## Calculated elastic constant C33 and mean nearest-neighbour distance for crystals of space group R-3

I calculated the elastic constant C33 and mean nearest-neighbour distance of 12 crystals of space group R-3 with PBEsol, using VASP, and collected the results in the following table.

| crystal | C33 (GPa) | mean nearest-neighbour distance (Å) |
|---|---|---|
| Sc2GaInO6 | 201.57 | 2.021 |
| Mg3SeO6 | 231.82 | 1.878 |
| LiPF6 | 61.35 | 1.677 |
| SnPbO3 | 18.37 | 2.118 |
| La2CdSiO6 | 263.75 | 1.965 |
| NaNbO3 | 95.80 | 1.986 |
| Hf3GeO8 | 459.09 | 1.966 |
| LiTaF6 | 41.76 | 1.924 |
| GaInO3 | 271.47 | 1.988 |
| ZnPdF6 | 93.19 | 1.934 |
| RbPF6 | 38.45 | 1.797 |
| CdPbO3 | 139.19 | 2.175 |

Sorting the crystals by mean nearest-neighbour distance did not bring them into any recognisable order of elastic constant C33. With a mean nearest-neighbour distance of 1.965 Å, La2CdSiO6 was almost level with Hf3GeO8, which had 1.966 Å. The elastic constant C33 of the two, however, was 263.75 GPa and 459.09 GPa, a clear difference. CdPbO3 came out with the largest mean nearest-neighbour distance, 2.175 Å, and LiPF6 with the smallest mean nearest-neighbour distance, 1.677 Å.